Table of mean nearest-neighbour distance and density for crystals that contain palladium

The table below gives calculated mean nearest-neighbour distance and density for 10 crystals that contain palladium, obtained with MACE-MPA-0 as implemented in MACE. Mean atomic masses are included for reference and are derived from the formulae, not from the calculations.

\begin{tabular}{lrrrr}
\hline
crystal & structure & mean nearest-neighbour distance (Å) & density (g/cm³) & mean atomic mass (u) \\
\hline
Ni7PdSi4Ge4 & Pm & 2.34 & 7.2 & 57.51 \\
PdPt3Ir2Si3 & Amm2 & 2.40 & 14.8 & 128.93 \\
Ti5Ni2PdSi8 & Pm & 2.42 & 5.0 & 42.99 \\
Ta3CoPd2Ge3 & Amm2 & 2.50 & 12.4 & 114.72 \\
PdSi & P2\_13 & 2.51 & 7.9 & 67.25 \\
NiPdAs & P-62m & 2.52 & 9.3 & 80.01 \\
NiPd & CsCl type & 2.59 & 10.3 & 82.56 \\
EuPd2Si2 & I4/mmm & 2.61 & 7.7 & 84.19 \\
SrZrGa4Pd4 & P4mm & 2.63 & 7.8 & 88.34 \\
Au5Pd & R32 & 2.90 & 17.2 & 181.88 \\
\hline
\end{tabular}

Of the crystals listed, Ti5Ni2PdSi8 has the lowest density (5.0 g/cm³) and Au5Pd the highest (17.2 g/cm³). Sorting the table by mean atomic mass shows that the density is mostly higher where the mean atomic mass is higher, though not in every case. EuPd2Si2 and PdSi go against this tendency. The mean atomic mass of EuPd2Si2 is higher (84.19 u compared with 67.25 u), but its density, at 7.7 g/cm³, is lower than the 7.9 g/cm³ of PdSi. Of the crystals in the table, 4 contain nickel. Their mean density is 8.0 g/cm³, whereas the others average 11.3 g/cm³.